# Table of mean nearest-neighbour distance, formation energy and minimum direct gap for crystals that contain sodium

The values of mean nearest-neighbour distance, formation energy and minimum direct gap shown here for 10 crystals that contain sodium come from PBE calculations carried out in VASP 6.6.1.

| crystal | mean nearest-neighbour distance (Å) | formation energy (eV/atom) | minimum direct gap (eV) |
|---|---|---|---|
| Na2NiO2 (Immm) | 2.08 | -1.20 | 1.025 |
| Na3PSe4 (P-42_1c) | 2.53 | -0.76 | 1.123 |
| NaInBr4 (R-3m) | 2.82 | -0.96 | 1.283 |
| K2Na2GeSe4 (Fddd) | 2.71 | -0.95 | 1.461 |
| Na3AuCl4 (I4/mmm) | 2.82 | -1.33 | 1.935 |
| Na3AuO2 (R-3c) | 2.19 | -1.05 | 2.339 |
| Na2LaLuS4 (C2/m) | 2.78 | -1.84 | 2.549 |
| NaSrLaWO6 (F-43m) | 2.20 | -2.58 | 2.550 |
| KNaNb2O6 (R3) | 2.03 | -2.54 | 4.021 |
| Na3TaH6O7 (R3) | 1.47 | -1.63 | 4.644 |

In this set, NaSrLaWO6 has the lowest formation energy, at -2.58 eV/atom, and Na3PSe4 the highest formation energy, at -0.76 eV/atom. There is a general tendency here: where the minimum direct gap is larger, the formation energy is usually lower. This does not hold for K2Na2GeSe4 and Na2NiO2. The minimum direct gap of K2Na2GeSe4 is larger (1.461 eV against 1.025 eV), but its formation energy of -0.95 eV/atom is higher than the -1.20 eV/atom of Na2NiO2. Of the crystals in the table, 5 contain oxygen. Their mean formation energy is -1.80 eV/atom, while that of the others is -1.17 eV/atom.